For 10 crystals that contain indium I have computed the mean nearest-neighbour distance and minimum direct gap with LDA, using GPAW 26.7.0. The results are collected in the table below. The mean atomic mass in the table is not a result of the calculations. It follows directly from the chemical formula.

```
crystal             mean nearest-neighbour distance (Å)  mean atomic mass (u)  minimum direct gap (eV)
GaInS2 (P6_3mc)                                  2.4126                 62.17                      1.0
InAlN2 (Cm)                                      1.9439                 42.45                      1.4
NbInPb2O6 (P4/mmm)                               2.1261                 71.81                      1.6
LiInSe2 (I4/mcm)                                 2.7182                 69.93                      1.2
GaInSeS (P3m1)                                   2.4740                 73.89                      0.5
GaInTe2 (P-6m2)                                  2.6480                109.94                      0.2
In2O3 (R-3c)                                     2.1059                 55.53                      1.4
InSe (C2/m)                                      2.6436                 96.90                      0.9
InAgO2 (R-3m)                                    2.0609                 63.67                      1.2
ZnIn2Te4 (I-4)                                   2.6564                115.06                      0.9
```

By and large, mean atomic mass and mean nearest-neighbour distance move in the same direction in this table. Consider InSe and LiInSe2. The mean atomic mass is 96.90 u for InSe and 69.93 u for LiInSe2, so InSe has the higher mean atomic mass. Its mean nearest-neighbour distance, however, is smaller: 2.6436 Å, as against 2.7182 Å. No crystal in the table exceeds LiInSe2 in mean nearest-neighbour distance (2.7182 Å), and none falls below InAlN2 (1.9439 Å).